### Minimum direct gap, effective electron mass and mean nearest-neighbour distance for a set of crystals that contain strontium

Listed here are 16 crystals that contain strontium with their minimum direct gap, effective electron mass and mean nearest-neighbour distance, all calculated at the PBEsol level using GPAW.

\begin{tabular}{lrrrr}
\hline
crystal & structure & minimum direct gap (eV) & electron mass (mₑ) & mean nearest-neighbour distance (Å) \\
\hline
Sr3MgHF7 & Amm2 & 4.40 & 1.5 & 2.308 \\
Sr3WO6 & R-3 & 3.28 & 1.3 & 2.092 \\
Sr3ReH7 & P6\_3/mmc & 0.91 & 0.9 & 2.033 \\
Ba2SrWO6 & R-3 & 3.02 & 0.8 & 2.130 \\
BaSrHf2O6 & I-42m & 3.88 & 0.6 & 2.205 \\
Ba2SrSeO6 & Fm-3m & 2.66 & 0.5 & 2.102 \\
BaSrZrHfO6 & F-43m & 3.38 & 0.5 & 2.245 \\
SrHfO3 & cubic perovskite & 3.94 & 0.5 & 2.228 \\
Sr4Cl5F3 & P-43m & 5.14 & 0.4 & 2.822 \\
Sr2TaAlS6 & C2/m & 0.63 & 0.4 & 2.496 \\
BaSrBi4O12 & P2/m & 1.52 & 0.4 & 2.173 \\
BaSrHfSnO6 & F-43m & 4.05 & 0.3 & 2.224 \\
Sr4IBr7 & Cm & 3.97 & 0.3 & 3.041 \\
SrAlGaSe4 & P4/nbm & 1.96 & 0.3 & 2.528 \\
SrAgTeF & P4/nmm & 1.32 & 0.2 & 2.680 \\
SrMgSe2 & P4/mmm & 0.91 & 0.1 & 2.952 \\
\hline
\end{tabular}

- Of these crystals, Sr4IBr7 has the largest mean nearest-neighbour distance, at 3.041 Å, whilst Sr3ReH7 has the smallest mean nearest-neighbour distance, at 2.033 Å.
- Crystals with a larger effective electron mass tend to have a smaller mean nearest-neighbour distance.
- Not every pair fits. Sr3MgHF7 has an effective electron mass of 1.5 mₑ and Ba2SrSeO6 one of 0.5 mₑ, yet the mean nearest-neighbour distance of Sr3MgHF7 (2.308 Å) is larger than that of Ba2SrSeO6 (2.102 Å).
- The tendency also fails for BaSrZrHfO6 and BaSrBi4O12, where BaSrZrHfO6 has the larger effective electron mass, at 0.5 mₑ against 0.4 mₑ, while its mean nearest-neighbour distance of 2.245 Å is larger than the 2.173 Å of BaSrBi4O12.